# Calculated elastic constant C11 and lattice parameter a of crystals of space group R3 that contain carbon

Calculated values (PET-OMat-S, UPET) of the elastic constant C11 and lattice parameter a are listed for 7 crystals of space group R3 that contain carbon. Mean atomic mass: taken from the formula, not from the calculations.

\begin{tabular}{lrrr}
\hline
crystal & mean atomic mass (u) & C11 (GPa) & a (Å) \\
\hline
Fe6RuOsC8 & 45.15 & 383.11 & 5.90 \\
Ge7C5 & 47.37 & 276.59 & 5.85 \\
Si5SnC6 & 27.60 & 426.31 & 5.50 \\
Fe3RuC4 & 39.58 & 388.36 & 5.89 \\
Ru4SiC3 & 58.55 & 242.77 & 6.13 \\
Ru4Ge3C & 79.27 & 261.96 & 7.04 \\
Si11C & 26.75 & 183.52 & 6.44 \\
\hline
\end{tabular}

Si5SnC6 has the highest elastic constant C11 in the table, 426.31 GPa, and Si11C the lowest, 183.52 GPa. Crystals with a higher elastic constant C11 mostly have a smaller lattice parameter a. An exception: the elastic constant C11 of Fe6RuOsC8 is higher than that of Ge7C5 (383.11 GPa against 276.59 GPa), but its lattice parameter a is larger (5.90 Å against 5.85 Å).